# Crystals that contain hydrogen and their band gaps

The band gaps were calculated for 10 crystals that contain hydrogen. The method is LDA. The program is Quantum ESPRESSO. Before these calculations, the structures were relaxed with PBEsol. Mean atomic mass is fixed by the formula. It is not an output of the calculations.

```
crystal	structure	band gap (eV)	mean atomic mass (u)
ZnCdB4H16	Cmm2	3.465	11
AlH3	Pnnm	2.811	8
BaH2	P6_3/mmc	1.513	46
CdH2O2	Cm	1.482	29
CsAgH2	R-3m	0.217	61
LaH2	fluorite	0.000	47
CsTlH2	R-3m	0.000	85
TaNiH	Amm2	0.000	80
TaVH	Cm	0.000	78
TaMnH	Amm2	0.000	79
```

Mean band gap of the 3 crystals that contain tantalum: 0.000 eV. Mean band gap of the others: 1.355 eV. Crystals with a higher mean atomic mass mostly have a smaller band gap. ZnCdB4H16 is an exception. Its mean atomic mass is higher than that of AlH3 (11 u against 8 u). But its band gap is larger: 3.465 eV against 2.811 eV.